The table lists the longitudinal speed of sound and product of resistivity and mean free path of 7 crystals of space group Amm2 that contain nitrogen, calculated with PBEsol in the unnamed code.

| crystal | longitudinal speed of sound (km/s) | resistivity × mean free path (×10⁻¹⁶ Ω m²) |
|---|---|---|
| ZrTi3N2 | 8.07 | 13.8 |
| Ta2MoCN2 | 6.81 | 21.8 |
| NbW2CN2 | 7.16 | 12.8 |
| TaW2CN2 | 6.67 | 13.1 |
| V3CN2 | 9.37 | 16.9 |
| HfTi3N2 | 7.00 | 13.5 |
| VW2CN2 | 7.37 | 11.9 |

The product of resistivity and mean free path and the longitudinal speed of sound did not follow each other in any evident way. In the series VW2CN2 7.37 km/s, NbW2CN2 7.16 km/s, TaW2CN2 6.67 km/s, where only one element changed down its group, the longitudinal speed of sound dropped with each step.